**Crystals that contain antimony: maximum atomic spin moments**

The calculations used PBEsol as implemented in Quantum ESPRESSO. They were carried out for 10 crystals that contain antimony. The table gives the resulting maximum atomic spin moments. The calculations used structures relaxed earlier with PBE. The mean atomic mass was taken from the formula. The calculations do not affect it.

| crystal | structure | mean atomic mass (u) | max. spin moment of an atom (μB) |
|---|---|---|---|
| FeSb2 | Pnnm | 100 | 1.09 |
| MnPd2Sb | Heusler | 97 | 4.05 |
| FeCoSb4 | Fdd2 | 100 | 0.90 |
| Ca2FeSbO6 | P2_1/m | 35 | 3.69 |
| CaFeCoSb2 | I-4m2 | 80 | 1.84 |
| MnPd2Sb | Pm-3m | 97 | 3.95 |
| Mn2SbAsO6 | R3m | 40 | 3.27 |
| LaFe2SbO6 | R3 | 47 | 3.26 |
| MnCoSb2As2 | Pm | 85 | 2.21 |
| MnAuSb | half-Heusler | 125 | 4.21 |

In this table, the maximum atomic spin moment does not follow the mean atomic mass in any clear way. Sorted by maximum atomic spin moment, the table starts with FeCoSb4 at 0.90 μB. It ends with MnAuSb at 4.21 μB.